Computed effective hole mass and density for a set of crystals of four elements

The following table reports calculated effective hole mass and density for 8 crystals of four elements. The calculations were made with PBE, and VASP was used throughout.

| crystal | structure | hole mass (mₑ) | density (g/cm³) |
|---|---|---|---|
| Ti3Pt3SiGe2 | C222 | 0.684 | 9.4 |
| Al3GaIn2N6 | Cm | 0.581 | 5.2 |
| Sc4ZrHfO10 | Amm2 | 1.603 | 4.6 |
| Al4In3As6P | Cm | 0.144 | 4.3 |
| Al6Sb4AsP | C222 | 0.189 | 3.8 |
| KInH2O2 | Amm2 | 0.401 | 3.2 |
| Al7InAs3P5 | Cm | 0.302 | 3.2 |
| CsRbSn2Cl6 | P4/mmm | 0.112 | 3.1 |

The largest effective hole mass in the table belongs to Sc4ZrHfO10 (1.603 mₑ). The smallest is that of CsRbSn2Cl6 (0.112 mₑ). The effective hole mass generally increases with the density. Where the density is higher, the effective hole mass is for the most part larger too. The tendency does not hold for Al4In3As6P and KInH2O2. With a density of 4.3 g/cm³, Al4In3As6P lies above KInH2O2 at 3.2 g/cm³, yet the effective hole mass of Al4In3As6P is smaller, with 0.144 mₑ against 0.401 mₑ. Of the crystals listed, 3 contain phosphorus. Their mean effective hole mass is 0.212 mₑ, compared with 0.676 mₑ for the others.

The present calculations say nothing about whether each of these crystals can be made, and a number of them remain hypothetical.